## Crystals of space group P6_3/mmc: elastic constant C33, lattice parameter a and elastic constant C44

The elastic constant C33, lattice parameter a and elastic constant C44 given here for 8 crystals of space group P6_3/mmc are computed values. They come from optB88-vdW calculations carried out with CP2K.

<table>
<tr><th>crystal</th><th>C33 (GPa)</th><th>a (Å)</th><th>C44 (GPa)</th></tr>
<tr><td>Sn</td><td>70</td><td>4.7294</td><td>17</td></tr>
<tr><td>InSe</td><td>34</td><td>4.0953</td><td>8</td></tr>
<tr><td>Ge</td><td>127</td><td>4.0866</td><td>35</td></tr>
<tr><td>GaP</td><td>19</td><td>3.9359</td><td>3</td></tr>
<tr><td>Si</td><td>202</td><td>3.8533</td><td>56</td></tr>
<tr><td>ReTe2</td><td>40</td><td>3.7492</td><td>11</td></tr>
<tr><td>LiTaSe2</td><td>114</td><td>3.5301</td><td>45</td></tr>
<tr><td>BP</td><td>31</td><td>3.2128</td><td>7</td></tr>
</table>

The elastic constant C44 of Si is the highest in this set, at 56 GPa. At the other end, GaP has an elastic constant C44 of 3 GPa. The elastic constant C44 generally increases with the elastic constant C33. This holds for most, though not necessarily all, of the crystals. Ge and LiTaSe2 run against this trend. Ge has the higher elastic constant C33 (127 GPa against 114 GPa). Yet its elastic constant C44 is lower, at 35 GPa against 45 GPa.